# Calculated elastic constant C11, formation energy and density for crystals of space group P4mm

For 7 crystals of space group P4mm I computed the elastic constant C11, formation energy and density with PET-OMat-S in UPET, and the results are collected in the table below.

```
crystal    C11 (GPa)  formation energy (eV/atom)  density (g/cm³)
Al3CoCuPt      158.1                      −0.584             8.34
CoNi2Cu        324.5                       0.048             9.03
Al3AgPtRh      160.6                      −0.688             9.01
NbCrW2As2      314.3                      −0.031            11.57
ZrHf2MoN4      394.9                      −1.423            10.85
TaNbRu2        323.1                      −0.254            12.22
SrMn2Si2        74.4                      −0.074             3.70
```

Of all the entries, ZrHf2MoN4 shows the highest elastic constant C11 (394.9 GPa) and SrMn2Si2 the lowest (74.4 GPa). Crystals with a higher elastic constant C11 tend to have a higher density as well, though the trend is not strict. The trend breaks for CoNi2Cu relative to NbCrW2As2, where a higher elastic constant C11 (324.5 GPa rather than 314.3 GPa) comes with a density that is lower, namely 9.03 g/cm³ rather than 11.57 g/cm³. A further case that does not fit is ZrHf2MoN4 compared with TaNbRu2: even with the higher elastic constant C11 of the two, 394.9 GPa against 323.1 GPa, ZrHf2MoN4 shows a lower density of 10.85 g/cm³, while TaNbRu2 sits at 12.22 g/cm³.